# Effective hole mass, elastic constant C33 and Debye temperature in a set of crystals that contain arsenic

The table below lists the effective hole mass, elastic constant C33 and Debye temperature of 9 crystals that contain arsenic, all calculated with PBE in CP2K.

| crystal | hole mass (mₑ) | C33 (GPa) | elastic Debye temperature (K) |
|---|---|---|---|
| Al2InAs3 (P3m1) | 0.134 | 121.1 | 319.2 |
| Al2SbAs (P-4m2) | 0.179 | 88.6 | 329.4 |
| Al3SbAs2 (I-4m2) | 0.201 | 92.0 | 345.8 |
| Ga2AsP (P3m1) | 0.123 | 148.4 | 363.0 |
| Al2AsP (P-4m2) | 0.281 | 114.6 | 453.6 |
| Al3AsP2 (P3m1) | 0.307 | 155.0 | 480.8 |
| Al3AsP2 (I-4m2) | 0.304 | 117.8 | 481.7 |
| Al4AsP3 (P-4m2) | 0.334 | 119.9 | 496.1 |
| B3SbAsP (P3m1) | 0.271 | 308.7 | 640.7 |

- Of the crystals in the table, Al4AsP3 has the largest effective hole mass, at 0.334 mₑ, and Ga2AsP has the smallest effective hole mass, at 0.123 mₑ.
- As a rule of thumb for this table, the effective hole mass is larger in crystals whose Debye temperature is higher.
- Not every pair fits. B3SbAsP has a Debye temperature of 640.7 K and Al3AsP2 (P3m1) one of 480.8 K, so the Debye temperature of B3SbAsP is higher, but the effective hole mass of B3SbAsP is smaller: 0.271 mₑ, compared with 0.307 mₑ for Al3AsP2 (P3m1).
- If we split the table, the 6 crystals that contain phosphorus come to a mean effective hole mass of 0.270 mₑ, compared with 0.171 mₑ for the others.